For 10 point defects in crystals that contain silicon, the gap between filled and empty levels and defect formation energy were calculated with PBE, using Quantum ESPRESSO, and the results are collected in the following table.

```
crystal     crystal structure                                      defect  gap between filled and empty levels (eV)  defect formation energy (eV)
Si7Ge5                     Cm           Cu interstitial, cell of 25 atoms                                     0.000                         1.508
SiGe2                    P3m1           Si interstitial, cell of 37 atoms                                     0.000                         3.490
Si3Ge3Sn                 Imm2  Ge vacancy (site 3 of 6), cell of 27 atoms                                     0.000                         2.720
Si2Ge3SnN8                 Pm   N vacancy (site 2 of 8), cell of 27 atoms                                     0.000                         1.656
Si2SnC3                  Imm2   C vacancy (4-fold site), cell of 29 atoms                                     0.439                         1.761
Ga2SiO5                  Pnma           Si interstitial, cell of 33 atoms                                     0.906                         4.178
SiSnC2                  P-4m2         Sn-on-Si antisite, cell of 32 atoms                                     1.229                         1.943
Si3Ge3N8                 Imm2  Si vacancy (6-fold site), cell of 27 atoms                                     1.752                         8.248
ScTaSi2O8               I-4m2  Si vacancy (site 1 of 2), cell of 35 atoms                                     2.093                        11.605
SiO2                   P6_322   O vacancy (site 1 of 2), cell of 35 atoms                                     5.293                         5.060
```

- For the 3 crystals that contain oxygen, the gap between filled and empty levels averages 2.764 eV, against 0.489 eV for the other crystals.
- In general, a higher defect formation energy goes together with a larger gap between filled and empty levels.
- An exception is the Si interstitial in SiGe2. Its defect formation energy of 3.490 eV exceeds the 1.761 eV of the C vacancy in Si2SnC3, but its gap between filled and empty levels, 0.000 eV, is smaller than that of the C vacancy in Si2SnC3, 0.439 eV.

Only neutral defects are treated, and the exchange of atoms is taken with respect to the pure elements.